**Calculated mean nearest-neighbour distance and density of crystals of four elements**

Calculated values of the mean nearest-neighbour distance and density are presented for 11 crystals of four elements. The calculations were carried out with Quantum ESPRESSO at the PBEsol level. The mean atomic mass requires no calculation, as it is fixed by the chemical formula.

| crystal | structure | mean nearest-neighbour distance (Å) | density (g/cm³) | mean atomic mass (u) |
|---|---|---|---|---|
| Ta2CrCN2 | P-6m2 | 2.140 | 12.575 | 75.7 |
| WMoSi3Ge | Cm | 2.597 | 8.834 | 72.8 |
| TaNb2CN2 | P-6m2 | 2.210 | 10.396 | 67.8 |
| Ni5Ru3Si2Ge2 | P3m1 | 2.398 | 9.285 | 66.5 |
| Fe2TeSeS2 | Pm | 2.287 | 6.773 | 63.7 |
| Sr2NbInO6 | P4/mmm | 2.142 | 5.833 | 47.9 |
| AlB3As2P2 | Cm | 2.053 | 3.865 | 33.9 |
| ZrSiGeO6 | P2 | 1.699 | 2.912 | 32.0 |
| Ga3InC6N12 | R3 | 1.382 | 3.531 | 25.6 |
| KAl2TlH8 | Cmmm | 1.891 | 3.768 | 25.5 |
| Al3GaB2N6 | P3m1 | 1.728 | 3.880 | 21.4 |

- Ta2CrCN2 shows the highest density of the set (12.575 g/cm³). At the other end lies ZrSiGeO6, with 2.912 g/cm³.
- On the whole, the data show a positive tendency, with a higher mean atomic mass mostly found alongside a higher density.
- One exception is Al3GaB2N6 relative to ZrSiGeO6. The density is 3.880 g/cm³ for Al3GaB2N6 and 2.912 g/cm³ for ZrSiGeO6, but the mean atomic mass of Al3GaB2N6, 21.4 u, is lower than the 32.0 u of ZrSiGeO6.
- The atoms of ZrSiGeO6 take up more room than those of Al3GaB2N6 (18.2 Å³ against 9.1 Å³ per atom), and this accounts for its lower density in spite of their greater mass.
- The 3 crystals that contain aluminium have a mean density of 3.838 g/cm³, compared with 7.517 g/cm³ for the remainder.